Minimum direct gaps of crystals that contain bismuth

This page collects the calculated minimum direct gaps of 9 crystals that contain bismuth, obtained with PBE0@PBE in GPAW. All crystal structures had been relaxed with another method, PBEsol, before these runs. The mean atomic mass is not a calculated result but follows from the formula.

| crystal | structure | minimum direct gap (eV) | mean atomic mass (u) |
|---|---|---|---|
| AlB2BiO6 | C2 | 6.69 | 35.36 |
| AuBiP2O7 | C2 | 5.28 | 52.72 |
| AlBiO3 | R3c | 5.00 | 56.79 |
| Li7BiO6 | R3 | 4.56 | 25.25 |
| AlBiS3 | R3c | 3.21 | 66.43 |
| LiBiO3 | C2/m | 3.17 | 52.78 |
| InBiS3 | R3c | 2.46 | 84.00 |
| LiBiCl6 | R-3 | 2.45 | 53.58 |
| GaBiS3 | R3c | 2.19 | 74.98 |

A larger minimum direct gap tends to go with a lower mean atomic mass. One exception is AuBiP2O7 compared with Li7BiO6: a larger minimum direct gap (5.28 eV against 4.56 eV), but a higher mean atomic mass (52.72 u against 25.25 u). A further exception: with 5.00 eV against 3.17 eV, AlBiO3 has a larger minimum direct gap than LiBiO3, yet a higher mean atomic mass (56.79 u against 52.78 u). Averaged over the 5 crystals that contain oxygen, the minimum direct gap is 4.94 eV. For the others it is 2.58 eV.